# Films that contain sulfur: ionisation energy, mean nearest-neighbour distance, electron affinity and minimum direct gap

What follows are the calculated ionisation energy, mean nearest-neighbour distance, electron affinity and minimum direct gap of 9 films that contain sulfur. The method was r2SCAN, and the program was the unnamed code.

| crystal | crystal structure | film | ionisation energy (eV) | mean nearest-neighbour distance (Å) | electron affinity (eV) | minimum direct gap (eV) |
|---|---|---|---|---|---|---|
| Cd2SeS(110) | – | 8 Å, S at the surface | 5.435 | 2.59 | 4.7 | 0.75 |
| SnPbTeS(11-20) | R3m | 6.6 Å | 4.515 | 2.72 | 3.9 | 0.77 |
| Li5Ga5Te8S2(11-20) | – | 11 Å, S at the surface | 5.388 | 2.46 | 4.2 | 1.15 |
| ZrSO(100) | P4/nmm | 10.7 Å | 6.165 | 2.31 | 4.3 | 1.88 |
| BaLi2GeS4(100) | I-42m | 13.4 Å | 6.351 | 2.40 | 3.7 | 2.61 |
| Zr5Ti5S2O18(100) | – | 10 Å, S at the surface | 7.492 | 1.96 | 4.8 | 2.73 |
| Mg2CdSeS2(010) | Cmc2_1 | 10.7 Å | 6.405 | 2.44 | 3.5 | 2.92 |
| Al2S3(10-10) | R-3c | 7.0 Å | 6.271 | 2.25 | 3.2 | 3.05 |
| Sr4Ca6S5F10(11-20) | – | 10 Å, Sr at the surface | 4.140 | 2.43 | 0.9 | 3.28 |

The minimum direct gap is largest for Sr4Ca6S5F10(11-20) (3.28 eV) and smallest for Cd2SeS(110) (0.75 eV). Look down the table, and a pattern appears. A larger minimum direct gap generally goes with a smaller electron affinity. Zr5Ti5S2O18(100) and SnPbTeS(11-20) go against this tendency. Zr5Ti5S2O18(100) has the larger minimum direct gap, 2.73 eV against 0.77 eV. Yet its electron affinity is larger, 4.8 eV against 3.9 eV.